**Crystals that contain tantalum: volume per atom, transverse speed of sound, Poisson's ratio and elastic constant C33**

For 14 crystals that contain tantalum, the volume per atom, transverse speed of sound, Poisson's ratio and elastic constant C33 were calculated with PET-OMat-S in UPET 0.3.1, and the results are collected in the table.

| crystal | volume per atom (Å³) | transverse speed of sound (km/s) | Poisson's ratio | C33 (GPa) |
|---|---|---|---|---|
| Ta4VN5 (P-6m2) | 10.53 | 3.99 | 0.2362 | 754.70 |
| TaMoN2 (P-6) | 11.17 | 3.29 | 0.3311 | 621.17 |
| TaNbC2 (P4/mmm) | 11.33 | 3.91 | 0.2656 | 619.31 |
| HfTaC2 (P4/mmm) | 11.80 | 3.78 | 0.2122 | 598.06 |
| ZrTaCN (P4/mmm) | 11.68 | 3.87 | 0.2564 | 518.67 |
| Zr2HfTaNb2N6 (P3m1) | 11.45 | 3.28 | 0.3253 | 350.48 |
| TaMo2 (CdI2 type) | 16.51 | 2.64 | 0.3327 | 309.30 |
| TaVFe2 (P4/mmm) | 12.92 | 2.60 | 0.3417 | 306.87 |
| Ta3W (P4/mmm) | 17.63 | 1.53 | 0.4085 | 267.65 |
| Ta8Pt (I4/mmm) | 17.87 | 1.84 | 0.3688 | 255.85 |
| TiTaW2 (P4mm) | 16.74 | 1.98 | 0.3668 | 243.36 |
| Ta2AlCu (P4/mmm) | 15.88 | 2.25 | 0.3365 | 209.30 |
| Ta2Nb2WP5 (R-3m) | 16.21 | 2.50 | 0.3447 | 198.00 |
| KTaSO2 (P4mm) | 18.91 | 2.79 | 0.2529 | 59.45 |

Crystals with a larger volume per atom tend to have a lower elastic constant C33. Ta3W and Ta2AlCu go against this tendency. The volume per atom of Ta3W is larger (17.63 Å³ against 15.88 Å³), while its elastic constant C33 is higher: 267.65 GPa against 209.30 GPa. A mean volume per atom of 11.21 Å³ is found for the 4 crystals that contain nitrogen, against 15.58 Å³ for all other entries. Of the crystals in the table, KTaSO2 has the largest volume per atom at 18.91 Å³, and Ta4VN5 has the smallest, at 10.53 Å³.

Calculations of this kind do not show whether all of these crystals can be made, and some of them exist only on paper.